For 9 crystals of space group Pnma that contain sulfur I computed lattice parameter a, band gap and density at the LDA level in CP2K. The table gives the values. The mean atomic mass is given by the formula and was not part of the calculations. Measured band gaps are usually larger than those calculated with LDA.

```
crystal   mean atomic mass (u)   a (Å)  band gap (eV)  density (g/cm³)
BiSCl                     92.2   7.599           1.57              6.3
SbSI                      93.6   8.357           1.42              5.5
SnSO4                     35.8   8.507           3.78              4.5
CdBiS2Cl                  84.2   9.286           1.75              6.1
GeS                       52.3  10.179           0.76              4.5
CuPS                      42.2  10.927           0.00              4.2
SnS                       75.4  10.963           0.62              5.4
Sb2S3                     67.9  11.095           1.04              4.9
CuAsS                     56.8  11.201           0.00              5.1
```

Crystals with a larger band gap mostly have a smaller lattice parameter a. An exception is SnSO4: its band gap (3.78 eV) is larger than that of BiSCl (1.57 eV), yet its lattice parameter a (8.507 Å) is larger than that of BiSCl (7.599 Å). The largest lattice parameter a in the table belongs to CuAsS (11.201 Å), the smallest to BiSCl (7.599 Å).